The table below lists the band gap and effective electron mass of 7 crystals that contain indium, all calculated with PBE in GPAW. The crystal structures used here had been relaxed beforehand with PBEsol.

```
crystal          structure  band gap (eV)  electron mass (mₑ)
Ga2In2SbP3            Fmm2            0.4                0.05
AlGaIn2Te6              P1            0.6                0.15
InP            zinc blende            0.7                0.06
Al3Ga2InAs4P2           P1            1.0                0.10
AlIn3P4               Amm2            1.1                0.10
YIn2BiO6             P-3m1            1.3                0.47
Zn2Al3InSe8             C2            1.8                0.17
```

There is a general tendency in the table for the effective electron mass to increase as the band gap increases. Not every pair follows the trend. Compare Al3Ga2InAs4P2 and AlGaIn2Te6: the band gap is 1.0 eV for Al3Ga2InAs4P2 and 0.6 eV for AlGaIn2Te6, while the effective electron mass is 0.10 mₑ and 0.15 mₑ, so here the effective electron mass is smaller for the crystal whose band gap is larger.